## Formation energy and mean nearest-neighbour distance in crystals that contain niobium, calculated values

Listed below are 10 crystals that contain niobium with their formation energy and mean nearest-neighbour distance, all calculated in VASP with PBE. Some of these crystals exist only on paper, and calculations of this kind do not show which of them can be made.

<table>
<tr><th>crystal</th><th>formation energy (eV/atom)</th><th>mean nearest-neighbour distance (Å)</th></tr>
<tr><td>LuZrNbAl (Pmm2)</td><td>-0.044</td><td>3.00</td></tr>
<tr><td>Nb5VSn2 (P-4m2)</td><td>-0.136</td><td>2.69</td></tr>
<tr><td>Nb5MoAs3C3 (P3m1)</td><td>-0.414</td><td>2.34</td></tr>
<tr><td>HfNb4C5 (R-3m)</td><td>-0.711</td><td>2.25</td></tr>
<tr><td>TaNbCN (Cm)</td><td>-0.723</td><td>2.24</td></tr>
<tr><td>TiTaNbC3 (Imm2)</td><td>-0.763</td><td>2.20</td></tr>
<tr><td>ZrNb3B8 (P6/mmm)</td><td>-0.802</td><td>2.02</td></tr>
<tr><td>Hf3Nb5C7N (Amm2)</td><td>-0.872</td><td>2.24</td></tr>
<tr><td>NbAsO5 (P4/nmm)</td><td>-1.931</td><td>1.72</td></tr>
<tr><td>LaScNb2O8 (I-4)</td><td>-3.089</td><td>1.96</td></tr>
</table>

The formation energy and the mean nearest-neighbour distance mostly rise together across the table. TiTaNbC3 runs against this: its formation energy is higher than that of Hf3Nb5C7N (-0.763 eV/atom against -0.872 eV/atom), yet its mean nearest-neighbour distance is smaller (2.20 Å against 2.24 Å). Of the crystals listed, LuZrNbAl has the largest mean nearest-neighbour distance, at 3.00 Å, and NbAsO5 the smallest, at 1.72 Å.